A computational survey of transverse speed of sound and mean nearest-neighbour distance in crystals that contain praseodymium

For 7 crystals that contain praseodymium, the transverse speed of sound and mean nearest-neighbour distance given below were computed with UPET 0.3.1 at the PET-OMat-S level.

```
crystal      structure  transverse speed of sound (km/s)  mean nearest-neighbour distance (Å)
LaPrAl2Si2        Imm2                             3.341                                 2.72
PrVSO2          P4/mmm                             3.142                                 2.25
PrMnSO2         P4/mmm                             3.089                                 2.25
LaPr3Mg8         P-4m2                             1.963                                 3.25
PrY               R-3m                             1.792                                 3.62
PrCdAu        P6_3/mmc                             1.401                                 3.01
PrTl3       Cu3Au type                             1.130                                 3.44
```

In general, the mean nearest-neighbour distance is smaller where the transverse speed of sound is higher, although the relation is not strict. This tendency is not without exceptions. Although LaPrAl2Si2 has the higher transverse speed of sound (3.341 km/s against 3.089 km/s for PrMnSO2), its mean nearest-neighbour distance of 2.72 Å is larger than that of PrMnSO2, 2.25 Å. Among the crystals considered, LaPrAl2Si2 has the highest transverse speed of sound (3.341 km/s), while PrTl3 has the lowest (1.130 km/s).